### Point defects in crystals that contain sulfur and their maximum gap near the Fermi level and maximum atomic spin moment

For 15 point defects in crystals that contain sulfur, we calculated the maximum gap near the Fermi level and maximum atomic spin moment with PBE, running the unnamed code. Here is what came out.

```
crystal      crystal structure                                           defect  max. gap near the Fermi level (eV)  max. spin moment of an atom (μB)
CdS                      I-4m2  12.5% Mn, +2% biaxial strain in the (001) plane                                0.55                             4.144
Rb2MnS2                   Ibam                     Mn vacancy, cell of 29 atoms                                0.82                             3.952
SrLiSbS3                P2_1/c                       Co-doped, cell of 24 atoms                                0.31                             1.711
VS2O8                       R3                Li interstitial, cell of 34 atoms                                1.40                             1.176
Pt4Se7S                      –                 V-doped, sheet, cell of 24 atoms                                0.56                             0.956
RuS2                      Pnnm                       Co-doped, cell of 24 atoms                                0.24                             0.833
Hg3S2Cl2                 I2_13                                           25% Se                                0.95                             0.471
Mo3Se2S4                     –                Cl-doped, sheet, cell of 27 atoms                                1.13                             0.465
KYS2                      R-3m                        P-doped, cell of 52 atoms                                1.91                             0.399
MgS                       P3m1       Mg vacancy (site 6 of 8), cell of 63 atoms                                2.61                             0.378
VCu3S4                   P-43m                       Mo-doped, cell of 32 atoms                                0.94                             0.352
SnPS3                       Pc  S-on-P antisite (site 2 of 2), cell of 40 atoms                                1.22                             0.350
MgZnCd2S2O2               Amm2                        N-doped, cell of 32 atoms                                0.88                             0.310
RbLuSO                     R3m                     Lu vacancy, cell of 27 atoms                                2.25                             0.253
BeS                zinc blende                     Be vacancy, cell of 53 atoms                                2.77                             0.185
```

The maximum gap near the Fermi level is largest for the Be vacancy in BeS and smallest for Co-doped RuS2, with values of 2.77 eV and 0.24 eV. On the whole, the maximum gap near the Fermi level goes down as the maximum atomic spin moment goes up, although some crystals may not fit the trend. The Li interstitial in VS2O8 and N-doped MgZnCd2S2O2 go against this. The maximum atomic spin moment of the Li interstitial in VS2O8 is larger (1.176 μB versus 0.310 μB), but its maximum gap near the Fermi level, 1.40 eV, is larger than the 0.88 eV of N-doped MgZnCd2S2O2.